This memo covers 12 crystals that contain vanadium. Their volume per atom and Young's modulus were calculated with UPET 0.3.1 using PET-MAD-S 1.6, and the results are tabulated below.

<table>
<tr><th>crystal</th><th>structure</th><th>volume per atom (Å³)</th><th>Young's modulus (GPa)</th></tr>
<tr><td>Ta2VC3</td><td>Immm</td><td>10.4</td><td>394.2</td></tr>
<tr><td>ThVB4</td><td>Cmmm</td><td>10.8</td><td>372.2</td></tr>
<tr><td>ZrV5CN5</td><td>P3m1</td><td>9.1</td><td>441.5</td></tr>
<tr><td>Ta5VC6</td><td>Pmmm</td><td>10.8</td><td>380.7</td></tr>
<tr><td>HfVN2</td><td>P-6m2</td><td>10.0</td><td>454.0</td></tr>
<tr><td>VGe2B</td><td>P3m1</td><td>15.1</td><td>83.5</td></tr>
<tr><td>Ta3V7C6</td><td>P-62m</td><td>10.4</td><td>321.4</td></tr>
<tr><td>TaV2</td><td>cubic Laves</td><td>14.9</td><td>204.5</td></tr>
<tr><td>NbVC2</td><td>P4/mmm</td><td>10.3</td><td>381.9</td></tr>
<tr><td>Nb2VSn</td><td>Ama2</td><td>17.5</td><td>134.3</td></tr>
<tr><td>Ti3V2N5</td><td>Immm</td><td>9.2</td><td>339.1</td></tr>
<tr><td>Ta3VC4</td><td>Pm-3m</td><td>10.7</td><td>381.6</td></tr>
</table>

The volume per atom ranges from 9.1 Å³ for ZrV5CN5 to 17.5 Å³ for Nb2VSn. Crystals whose volume per atom is larger mostly show a lower Young's modulus. Compare Ta2VC3 with Ti3V2N5: volume per atom 10.4 Å³ against 9.2 Å³, Young's modulus 394.2 GPa against 339.1 GPa. Here the larger volume per atom comes with a higher Young's modulus, contrary to the tendency. The 3 crystals that contain nitrogen have a mean volume per atom of 9.4 Å³, against 12.3 Å³ for the remainder.